# Calculated surface energy and mean nearest-neighbour distance of films with (110) faces

Using LAMMPS at the MEAM level, we calculated the surface energy and mean nearest-neighbour distance of 9 films with (110) faces. The results are tabulated below.

```
crystal     crystal structure    film  surface energy (J/m²)  mean nearest-neighbour distance (Å)
Ir(110)                   fcc   5.5 Å                   3.06                                 2.71
Co2Pd(110)             I4/mmm   7.5 Å                   2.14                                 2.45
AlFe3(110)              Fm-3m   8.1 Å                   2.09                                 2.46
FePd(110)              P4/mmm   3.8 Å                   2.02                                 2.58
AlPt(110)               P2_13  10.3 Å                   1.89                                 2.54
AlN(110)          zinc blende   7.7 Å                   1.80                                 1.87
AlFe(110)           CsCl type   8.2 Å                   1.67                                 2.48
AlNi(110)           CsCl type  12.1 Å                   1.65                                 2.49
MnNi(110)           CsCl type   4.1 Å                   1.33                                 2.50
```

In terms of surface energy, the extremes are Ir(110) (3.06 J/m²) and MnNi(110) (1.33 J/m²). Within this set, knowing the mean nearest-neighbour distance of a crystal says little about its surface energy.